**Crystals of space group Cm that contain oxygen: shear modulus and lattice parameter c**

Values: shear modulus and lattice parameter c of 7 crystals of space group Cm that contain oxygen, obtained from PET-MAD-S 1.6 calculations run in UPET.

| crystal | shear modulus (GPa) | c (Å) |
|---|---|---|
| TaNbW2S5O3 | 69.9 | 6.3293 |
| Ti2RuWO8 | 64.5 | 6.4223 |
| Al2WSnO8 | 71.4 | 6.4752 |
| Ti2WMoO8 | 66.6 | 6.5392 |
| TaWO3 | 112.9 | 7.4996 |
| Ta2NbWO6 | 107.8 | 7.5136 |
| TaNbO3 | 103.7 | 7.5181 |

Crystals with a larger lattice parameter c mostly have a higher shear modulus as well. TaNbO3 goes against this: its lattice parameter c is larger than that of TaWO3 (7.5181 Å against 7.4996 Å), yet its shear modulus is lower (103.7 GPa against 112.9 GPa). Averaged over the 4 crystals that contain tantalum, the shear modulus is 98.6 GPa, against 67.5 GPa for the remainder.

Such calculations cannot tell whether each of these crystals can be made. Some exist only on paper.